### Films that contain yttrium, calculated work function, surface energy and mean nearest-neighbour distance

The table below holds work function, surface energy and mean nearest-neighbour distance for 10 films that contain yttrium. All values were calculated with r2SCAN using VASP.

| crystal | crystal structure | film | work function (eV) | surface energy (J/m²) | mean nearest-neighbour distance (Å) |
|---|---|---|---|---|---|
| Th3Y(111) | Cu3Au type | 5.7 Å | 3.6 | 1.01 | 3.41 |
| YSn3(111) | Cu3Au type | 13.4 Å | 4.0 | 0.44 | 3.14 |
| YIr(110) | CsCl type | 4.8 Å | 3.5 | 1.40 | 2.80 |
| YPtSb(110) | half-Heusler | 13.8 Å | 3.6 | 1.25 | 2.78 |
| YS(001) | rock salt | 21.8 Å | 2.3 | 0.67 | 2.72 |
| YCuAs2(100) | P4/nmm | 7.7 Å | 4.0 | 1.13 | 2.53 |
| YAl3Ni(010) | Pnma | 4.0 Å | 3.8 | 1.58 | 2.50 |
| YN(110) | rock salt | 5.1 Å | 2.7 | 2.78 | 2.37 |
| YNiC2(010) | Amm2 | 4.5 Å | 4.0 | 2.23 | 1.76 |
| YC2(100) | I4/mmm | 7.2 Å | 3.1 | 1.38 | 1.69 |

No clear relation between mean nearest-neighbour distance and work function in this table.